**Work function and density of states near the Fermi level of films with (100) faces**

The work function and density of states near the Fermi level shown here for 10 films with (100) faces were obtained by calculation, with optB88-vdW as the method and SIESTA 5.4.2 as the program. For the structures themselves we relied on a previous relaxation with PBE.

```json
[
  {"crystal": "Ti3VCN(100)", "crystal structure": "Imm2", "film": "6.1 Å", "work function (eV)": 3.302, "DOS within 0.2 eV of the Fermi level (states/eV per atom)": 0.822},
  {"crystal": "LaRhGe3(100)", "crystal structure": "I4mm", "film": "8.9 Å", "work function (eV)": 4.027, "DOS within 0.2 eV of the Fermi level (states/eV per atom)": 0.509},
  {"crystal": "MoSiGe(100)", "crystal structure": "Cmmm", "film": "7.0 Å", "work function (eV)": 4.252, "DOS within 0.2 eV of the Fermi level (states/eV per atom)": 0.727},
  {"crystal": "InAg3(100)", "crystal structure": "C2/m", "film": "15.1 Å", "work function (eV)": 4.266, "DOS within 0.2 eV of the Fermi level (states/eV per atom)": 0.298},
  {"crystal": "ZrInCuBi(100)", "crystal structure": "P4/nmm", "film": "4.2 Å", "work function (eV)": 4.373, "DOS within 0.2 eV of the Fermi level (states/eV per atom)": 0.506},
  {"crystal": "Ni2SiGe(100)", "crystal structure": "Pmn2_1", "film": "5.1 Å", "work function (eV)": 4.505, "DOS within 0.2 eV of the Fermi level (states/eV per atom)": 0.520},
  {"crystal": "WMoSi4(100)", "crystal structure": "C2/m", "film": "11.8 Å", "work function (eV)": 4.549, "DOS within 0.2 eV of the Fermi level (states/eV per atom)": 0.402},
  {"crystal": "FeNi4(100)", "crystal structure": "C2/m", "film": "3.6 Å", "work function (eV)": 4.859, "DOS within 0.2 eV of the Fermi level (states/eV per atom)": 1.576},
  {"crystal": "WSi2(100)", "crystal structure": "I4/mmm", "film": "4.8 Å", "work function (eV)": 4.923, "DOS within 0.2 eV of the Fermi level (states/eV per atom)": 0.867},
  {"crystal": "Ir2B3(100)", "crystal structure": "C2/m", "film": "20.9 Å", "work function (eV)": 5.306, "DOS within 0.2 eV of the Fermi level (states/eV per atom)": 0.284}
]
```

No crystal in the table exceeds Ir2B3(100) in work function, which reaches 5.306 eV there, and none falls below Ti3VCN(100), at 3.302 eV. Between the density of states near the Fermi level and the work function there is no clear relation in this table.